For 13 oxygen vacancies in crystals that contain oxygen, defect formation energy and maximum gap near the Fermi level were computed with PBE, using Quantum ESPRESSO 7.5, and are collected below.

```
crystal    crystal structure                                                                                defect  defect formation energy (eV)  max. gap near the Fermi level (eV)
SiGeO4                    Pc                                             O vacancy (site 1 of 4), cell of 23 atoms                          2.86                                3.96
MgZn5O6                   R3                                             O vacancy (site 3 of 4), cell of 23 atoms                          3.73                                1.36
Ga3InO6                   Cm                                             O vacancy (site 3 of 6), cell of 29 atoms                          3.96                                1.61
InGaZnO4                 R3m  O vacancy (next to 1 Ga), +0.8% biaxial strain in the (0001) plane, cell of 27 atoms                          4.05                                0.45
NbVO5                     Cc                                             O vacancy (site 4 of 5), cell of 27 atoms                          4.15                                1.51
Al2GaInO6                 Cm                             O vacancy (next to 2 Al, 1 Ga and 1 In), cell of 29 atoms                          4.19                                2.36
Li3PO4                Pmn2_1                                             O vacancy (site 1 of 3), cell of 31 atoms                          5.09                                4.57
MgZnAl4O8              F-43m                                   O vacancy (next to 3 Al and 1 Zn), cell of 27 atoms                          5.54                                2.53
Y2SiGeO7                  Cm                                             O vacancy (site 5 of 5), cell of 32 atoms                          5.89                                2.70
YScSi2O7                  C2                                             O vacancy (site 2 of 4), cell of 32 atoms                          5.95                                2.83
ZrHfTi2O8                 Pm                                             O vacancy (site 1 of 8), cell of 23 atoms                          6.18                                2.66
Rb2Hf2O5              P4/mmm                                             O vacancy (6-fold site), cell of 35 atoms                          6.34                                1.34
Mg5ZnO6                 C2/m                                            O vacancy (next to 6 Mg), cell of 35 atoms                          6.58                                1.81
```

Of all entries, the O vacancy in Li3PO4 comes out with the largest maximum gap near the Fermi level (4.57 eV) and the O vacancy in InGaZnO4 with the smallest maximum gap near the Fermi level (0.45 eV). Across these crystals, defect formation energy and maximum gap near the Fermi level do not follow each other in any evident way. The defects are neutral, and their energies are for atoms exchanged with the pure elements.